Crystals that contain hafnium: calculated maximum zone-centre phonon frequency without LO shift, density and minimum optical phonon frequency

The table below lists the maximum zone-centre phonon frequency without LO shift, density and minimum optical phonon frequency of 8 crystals that contain hafnium. All values were calculated with PBE in GPAW.

| crystal | max. phonon at Γ, no LO shift (cm⁻¹) | density (g/cm³) | min. optical phonon at Γ (cm⁻¹) |
|---|---|---|---|
| Hf2Au (I4/mmm) | 163.62 | 14.8 | 84.2 |
| HfAg3 (Cu3Au type) | 126.12 | 10.9 | 73.5 |
| ScHfRu2 (P4/mmm) | 277.82 | 10.5 | 111.2 |
| HfV (WC type) | 198.11 | 10.2 | 62.6 |
| HfTiC2 (P4/mmm) | 643.96 | 9.0 | 217.7 |
| ZrHfB2 (P4/mmm) | 542.42 | 8.4 | 140.9 |
| BaSrHf2O6 (Imm2) | 790.51 | 7.8 | 25.3 |
| SrLi2HfGe2 (P-62m) | 422.83 | 5.7 | 42.9 |

Broadly speaking, the maximum zone-centre phonon frequency without LO shift decreases as the density increases in this set, so that a higher density generally means a lower maximum zone-centre phonon frequency without LO shift. The tendency does not hold for every pair. Compare HfTiC2 and SrLi2HfGe2: HfTiC2 has the higher density (9.0 g/cm³ against 5.7 g/cm³), while its maximum zone-centre phonon frequency without LO shift is higher (643.96 cm⁻¹ against 422.83 cm⁻¹). The density ranges from 5.7 g/cm³ for SrLi2HfGe2 to 14.8 g/cm³ for Hf2Au.

Because PBE usually gives slightly larger volumes than are measured, the densities it gives are slightly too low.